**Calculated density of states near the Fermi level, lattice parameter a and formation energy of crystals of space group C222**

Listed below are the density of states near the Fermi level, lattice parameter a and formation energy of 12 crystals of space group C222, as obtained from calculations at the HSE06 level with the unnamed plane-wave code. The mean atomic mass is determined by the formula of each crystal and is therefore independent of the calculations.

```
crystal,DOS within 0.2 eV of the Fermi level (states/eV per atom),mean atomic mass (u),a (Å),formation energy (eV/atom)
NbV2Si6,0.3,40,4.6443,-0.54
V2Zn5Pt,0.3,78,5.7569,-0.22
Ti2VGe6,0.3,65,4.8415,-0.34
V2Zn5Al,0.3,57,5.4006,-0.11
Ti2NbGe6,0.3,69,4.9199,-0.43
Ti2TaGe6,0.3,79,4.9176,-0.39
Ti2VSi4Ge2,0.3,45,4.6959,-0.47
Ti2NbSi4Ge2,0.2,50,4.7984,-0.52
Ti2TaSi4Ge2,0.2,59,4.7980,-0.49
Ti2MoSi4Ge2,0.2,50,4.7433,-0.48
NbMo2Si6,0.2,50,4.6698,-0.54
NbW2Si6,0.2,70,4.6750,-0.41
```

A positive relation between formation energy and lattice parameter a is apparent. Crystals whose formation energy is higher generally have a larger lattice parameter a, though not in every case. NbW2Si6 and Ti2NbSi4Ge2 go against this tendency. NbW2Si6 has the higher formation energy of the two (−0.41 eV/atom against −0.52 eV/atom). Yet its lattice parameter a is smaller: 4.6750 Å against 4.7984 Å.